For 9 crystals of four elements, the density, volume per atom and degree of spin polarisation near the Fermi level were calculated with PBE, using Quantum ESPRESSO 7.5, and are collected in the table below.

\begin{tabular}{lrrrr}
\hline
crystal & structure & density (g/cm³) & volume per atom (Å³) & degree of spin polarisation (\%) \\
\hline
RbYCr2O6 & P4/mmm & 5.51 & 11.29 & 100 \\
RbYV2O6 & P4/mmm & 5.40 & 11.45 & 76 \\
TiFe2BiO6 & R3 & 6.54 & 11.79 & 14 \\
TiMn2BiO6 & R3 & 6.39 & 12.03 & 100 \\
MnCoNiPt & Pmmm & 12.03 & 12.69 & 21 \\
TiNbPb2O6 & P4/mmm & 8.26 & 13.09 & 4 \\
ZnCrAlFe & P4mm & 6.21 & 13.38 & 50 \\
ZnCrGaFe & P4mm & 7.50 & 13.45 & 30 \\
ZnCrInFe & P4mm & 7.80 & 15.34 & 6 \\
\hline
\end{tabular}

Consider ZnCrAlFe 50 %, ZnCrGaFe 30 %, ZnCrInFe 6 %. Replacing one element with the next one down its group lowers the degree of spin polarisation near the Fermi level at every step. Crystals with a higher degree of spin polarisation near the Fermi level tend to have a lower density, though not without exception.

Compare MnCoNiPt with ZnCrInFe: the degree of spin polarisation near the Fermi level is higher for MnCoNiPt (21 %) than for ZnCrInFe (6 %), while the density of MnCoNiPt (12.03 g/cm³) is higher than that of ZnCrInFe (7.80 g/cm³). This is an exception to the tendency. Among the crystals, 4 contain iron. Their mean degree of spin polarisation near the Fermi level is 25 %, while the other crystals have a mean of 60 %.